Here, 8 crystals of space group R-3m that contain selenium are listed with their band gap, lattice parameter a and shear modulus. Each value was computed with PBE in VASP.

| crystal | band gap (eV) | a (Å) | shear modulus (GPa) |
|---|---|---|---|
| Sn2SeS | 0.00 | 4.212 | 29.8 |
| Sn2TeSe | 0.00 | 4.409 | 28.1 |
| SnPbSe2 | 0.00 | 4.341 | 28.4 |
| Pb2TeSe | 0.62 | 4.519 | 25.4 |
| Cd2SeS | 0.00 | 3.973 | 30.2 |
| Ge2TeSe | 0.29 | 4.132 | 42.2 |
| MgPb3Se4 | 0.41 | 4.264 | 25.5 |
| Pb2SeS | 0.46 | 4.321 | 28.6 |

- Ge2TeSe has a shear modulus of 42.2 GPa. This is the highest shear modulus in the table. Pb2TeSe has the lowest shear modulus, at 25.4 GPa.
- Most crystals with a higher shear modulus show a smaller lattice parameter a. This does not have to hold for every pair.
- One exception can be seen when SnPbSe2 is compared with MgPb3Se4. SnPbSe2 has the higher shear modulus, 28.4 GPa against 25.5 GPa. But its lattice parameter a is larger, 4.341 Å against 4.264 Å.